Longitudinal speed of sound and bulk modulus across a set of crystals that contain phosphorus

Below are the longitudinal speed of sound and bulk modulus of 8 crystals that contain phosphorus. All values come from calculations with PBEsol in the unnamed plane-wave code.

```
crystal    structure  longitudinal speed of sound (km/s)  bulk modulus (GPa)
GaP             R-3m                                5.98               78.33
Al2GaAs2P       P3m1                                5.89               76.01
CuSi2P3         Imm2                                7.36              105.36
TiP        rock salt                                7.81              148.22
B2PN          Pmn2_1                               12.44              228.18
Sr3Si2P4        C2/c                                5.37               51.80
La5As4P         Immm                                4.63               72.39
GaIn3P4         Amm2                                5.03               70.00
```

Among these crystals, B2PN has the highest longitudinal speed of sound, at 12.44 km/s, while La5As4P has the lowest, at 4.63 km/s. Crystals with a higher bulk modulus mostly have a higher longitudinal speed of sound as well. Compare La5As4P and Sr3Si2P4. Although the bulk modulus of La5As4P is higher (72.39 GPa against 51.80 GPa), its longitudinal speed of sound (4.63 km/s) is lower than the 5.37 km/s of Sr3Si2P4.